Calculations with PBE+D3(BJ) in Quantum ESPRESSO 7.5 supplied the formation energy and minimum direct gap shown below for 10 crystals that contain sulfur.

| crystal | structure | formation energy (eV/atom) | minimum direct gap (eV) |
|---|---|---|---|
| Sb4Te3S3 | Cm | −0.19 | 0.25 |
| Bi2Sb2Te3S3 | R3m | −0.31 | 0.43 |
| Sn3Se5S | R3 | −0.39 | 0.78 |
| Bi4Se5S | Pm | −0.41 | 0.31 |
| In4Se3S | R3m | −0.50 | 0.35 |
| Ga4Se3S | Pm | −0.60 | 0.95 |
| GaInS2 | P6_3mc | −0.63 | 0.97 |
| Al4TeSeS2 | R3m | −0.64 | 1.13 |
| AgBiSCl2 | Cmcm | −0.73 | 1.12 |
| Zn6SeS5 | P3m1 | −0.83 | 1.65 |

No crystal in the table exceeds the formation energy of Sb4Te3S3, which is −0.19 eV/atom, and none falls below that of Zn6SeS5, which is −0.83 eV/atom. A higher formation energy generally goes with a smaller minimum direct gap in this table, with some exceptions. The tendency does not hold for Bi2Sb2Te3S3 and Bi4Se5S. With a formation energy of −0.31 eV/atom, Bi2Sb2Te3S3 exceeds Bi4Se5S (−0.41 eV/atom), while its minimum direct gap of 0.43 eV is larger than the 0.31 eV of Bi4Se5S. Crystals that contain tellurium, 3 in number, show a mean formation energy of −0.38 eV/atom, compared with −0.58 eV/atom for the rest.